Lattice parameter b, density, lattice parameter a and formation energy in crystals of space group Pmmm that contain vanadium

The lattice parameter b, density, lattice parameter a and formation energy of 7 crystals of space group Pmmm that contain vanadium were calculated with PBE, using CP2K, and are collected in the table.

```
crystal        b (Å)  density (g/cm³)  a (Å)  formation energy (eV/atom)
Ti3VSi4       4.2869              4.5  3.534                       −0.45
Li2HfV        4.3293              5.8  3.055                        0.41
Hf2NbVSi4     4.5900              7.9  3.663                       −0.35
Ti2NbVSi4     4.3988              5.0  3.524                       −0.42
NbVW2Si4Ge4   4.6593              8.6  4.646                       −0.18
Zr2NbVSi4     4.6153              5.6  3.698                       −0.38
ZrTi2VSi2Ge2  4.5261              5.7  3.671                       −0.42
```

A larger lattice parameter a generally goes with a larger lattice parameter b in this set. Ti3VSi4 and Li2HfV run counter to this trend. The lattice parameter a is 3.534 Å for Ti3VSi4 and 3.055 Å for Li2HfV, whereas the lattice parameter b is 4.2869 Å and 4.3293 Å, so that the lattice parameter b of Ti3VSi4 is smaller despite its larger lattice parameter a. Along Ti2NbVSi4 3.524 Å, Zr2NbVSi4 3.698 Å, Hf2NbVSi4 3.663 Å, where one element descends its group in the periodic table, the lattice parameter a shows no uniform direction. The mean lattice parameter a is 3.883 Å among the 4 crystals that contain niobium and 3.420 Å among the remainder. Among the entries, the largest lattice parameter a belongs to NbVW2Si4Ge4, at 4.646 Å, and the smallest to Li2HfV, at 3.055 Å. Calculations of this kind do not establish whether all of these crystals can be made, and some of them exist only on paper.